**Results for crystals of space group F-43m: density and mean nearest-neighbour distance**

We ran PET-OMat-S calculations in UPET for 15 crystals of space group F-43m, and the table shows the resulting density and mean nearest-neighbour distance. Mean atomic masses are taken from the formulas and are not part of the calculated output. These calculations cover properties, not whether a crystal can be made, and some of the crystals listed are purely hypothetical.

| crystal | density (g/cm³) | mean nearest-neighbour distance (Å) | mean atomic mass (u) |
|---|---|---|---|
| ZnFe5O8 | 5.0 | 2.03 | 33.76 |
| SrCaHfTiO6 | 5.8 | 2.15 | 45.00 |
| Fe2NiSi | 7.4 | 2.44 | 49.62 |
| FeMo4S8 | 4.9 | 2.33 | 53.55 |
| SrNbCrPbO6 | 6.9 | 2.17 | 53.57 |
| AlNiCuAg | 7.9 | 2.60 | 64.27 |
| LiAlCuAu | 8.6 | 2.64 | 73.61 |
| CeCdNi4 | 9.2 | 2.63 | 81.22 |
| TaMnAlRu | 10.6 | 2.64 | 90.98 |
| LiDyPd4 | 9.2 | 2.82 | 99.19 |
| FeCuIr4Se8 | 8.8 | 2.47 | 108.57 |
| RbNdMgHg | 5.6 | 3.51 | 113.65 |
| CaHfZnIr | 10.4 | 2.92 | 119.04 |
| TiPt4Mo | 15.4 | 2.75 | 154.02 |
| SmScIr4 | 15.0 | 2.81 | 160.70 |

Of all entries, ZnFe5O8 has the smallest mean nearest-neighbour distance and RbNdMgHg the largest, at 2.03 Å and 3.51 Å respectively. Crystals with a larger mean nearest-neighbour distance tend to have a higher mean atomic mass as well, though not in every case. The trend does not hold for LiAlCuAu and FeCuIr4Se8. LiAlCuAu has a larger mean nearest-neighbour distance than FeCuIr4Se8 (2.64 Å and 2.47 Å). Its mean atomic mass of 73.61 u is still lower than the 108.57 u of FeCuIr4Se8. Similar mean nearest-neighbour distance does not guarantee similar mean atomic mass: Fe2NiSi has 2.44 Å and 49.62 u, while FeCuIr4Se8 has 2.47 Å and 108.57 u.